# Density and mean nearest-neighbour distance across crystals of space group I4/mmm, computed values

This report covers 7 crystals of space group I4/mmm. Their density and mean nearest-neighbour distance were obtained from TPSS calculations carried out with VASP 6.6.1. We list the mean atomic mass as well, but it is fixed by the formula and not computed in these runs.

| crystal | mean atomic mass (u) | density (g/cm³) | mean nearest-neighbour distance (Å) |
|---|---|---|---|
| Sr2ZnN2 | 53.73 | 4.65 | 2.13 |
| Ta2O5 | 63.13 | 5.45 | 1.92 |
| AuSn2 | 144.80 | 10.26 | 3.01 |
| Ir | 192.22 | 21.62 | 2.66 |
| GaIn2N3 | 56.90 | 7.92 | 2.19 |
| La2CuO4 | 57.91 | 7.12 | 2.15 |
| V2Al | 42.96 | 5.11 | 2.56 |

The mean nearest-neighbour distance and the density broadly move together here. Where the mean nearest-neighbour distance is larger, the density is mostly higher too. Compare V2Al with La2CuO4. Although V2Al has a larger mean nearest-neighbour distance (2.56 Å versus 2.15 Å), its density is lower (5.11 g/cm³ versus 7.12 g/cm³). Among these crystals, Ta2O5 has the smallest mean nearest-neighbour distance, 1.92 Å, while AuSn2 has the largest mean nearest-neighbour distance, 3.01 Å.